### Comparing maximum atomic spin moments across crystals that contain hafnium

Here we have calculated the maximum atomic spin moments for 12 crystals that contain hafnium, using HSEsol as the method and VASP 6.6.1 as the program, and collected the results in a table. It is important to know that the atomic positions and cell shapes came from an earlier relaxation with PBEsol. The mean atomic mass is listed only for comparison, since it can be found from the formula without any calculation.

| crystal | max. spin moment of an atom (μB) | mean atomic mass (u) |
|---|---|---|
| Hf3Ti2CrN6 (Pm) | 2.504 | 63.94 |
| Hf4NbCrN6 (P-3m1) | 2.425 | 78.58 |
| HfVSe4 (Pc) | 1.865 | 90.89 |
| HfVN2 (P4/mmm) | 1.773 | 64.36 |
| HfVSe4 (Cmmm) | 1.766 | 90.89 |
| HfTi2MoO8 (Cmm2) | 1.570 | 41.51 |
| Sr2HfRuO6 (I4/m) | 1.486 | 55.08 |
| HfVS4 (Pc) | 1.462 | 59.61 |
| Zr2HfVS8 (C222) | 1.278 | 55.70 |
| HfTi2WO8 (Cmm2) | 1.037 | 48.84 |
| HfVO4 (Pc) | 0.998 | 48.90 |
| HfTi2VO8 (Cmm2) | 0.972 | 37.76 |

There is a clear trend between the mean atomic mass and the maximum atomic spin moment. On the whole, the crystals with a higher mean atomic mass also show a larger maximum atomic spin moment. The comparison of HfVSe4 (Cmmm) with Hf3Ti2CrN6 goes against the trend. Although HfVSe4 (Cmmm) has the higher mean atomic mass of the two, 90.89 u rather than 63.94 u, its maximum atomic spin moment is smaller: 1.766 μB against 2.504 μB. If we sort the table by maximum atomic spin moment, Hf3Ti2CrN6 comes out on top with 2.504 μB, and HfTi2VO8 sits at the bottom with 0.972 μB. Among the crystals listed, 3 contain nitrogen. Their maximum atomic spin moment averages 2.234 μB, compared with 1.382 μB for the others. A clean comparison is possible when only one element changes, moving down a group of the periodic table. In the series HfVO4 0.998 μB, HfVS4 1.462 μB, HfVSe4 (Pc) 1.865 μB, the maximum atomic spin moment rises at every step.